**Table of density of states near the Fermi level and work function for films that contain tantalum**

For 17 films that contain tantalum I give here the density of states near the Fermi level and work function. The values come from my own calculations with r2SCAN, run in GPAW. The structures used here had been relaxed beforehand with PBEsol, not with the method of the calculations themselves.

```
crystal             crystal structure                     film  DOS within 0.2 eV of the Fermi level (states/eV per atom)  work function (eV)
TaSi2(001)                     I4/mmm                   16.3 Å                                                      0.283                 4.2
TiTa2C3(10-10)                  P-3m1                   10.8 Å                                                      0.285                 4.3
Hf2Ta3C5(001)                       –  11 Å, Hf at the surface                                                      0.292                 3.0
Ta3Nb2C5(110)                       –   8 Å, Nb at the surface                                                      0.293                 4.0
TaN(10-10)                          –   8 Å, Ta at the surface                                                      0.347                 4.5
Ta4GaSe8(001)                   F-43m                   15.5 Å                                                      0.355                 4.7
TaWSi4(100)                      C2/m                   16.0 Å                                                      0.383                 4.3
Ta3V2C5(001)                        –   11 Å, V at the surface                                                      0.435                 4.4
TaNbAsP(010)                     Imm2                    6.8 Å                                                      0.435                 4.8
TaMoC2(100)                      Imm2                    5.9 Å                                                      0.485                 4.1
TaSiGe(0001)                   P3_212                   11.1 Å                                                      0.636                 4.3
Ta3Nb3Ge2C4(10-10)                  –   8 Å, Ge at the surface                                                      0.637                 5.2
Ta2Si(101)                     I4/mcm                    9.7 Å                                                      0.752                 4.0
TaNb2(001)                          –  10 Å, Ta at the surface                                                      0.810                 3.7
Ta2W4Mo3(001)                       –  14 Å, Ta at the surface                                                      0.824                 4.1
TaAlCo2(110)                   P4/mmm                    3.9 Å                                                      0.970                 4.4
TiTa(0001)                          –   9 Å, Ta at the surface                                                      1.664                 5.0
```

Sorting the crystals by work function brings no clear order into their density of states near the Fermi level. I find the largest work function for Ta3Nb3Ge2C4(10-10) and the smallest for Hf2Ta3C5(001), at 5.2 eV and 3.0 eV respectively.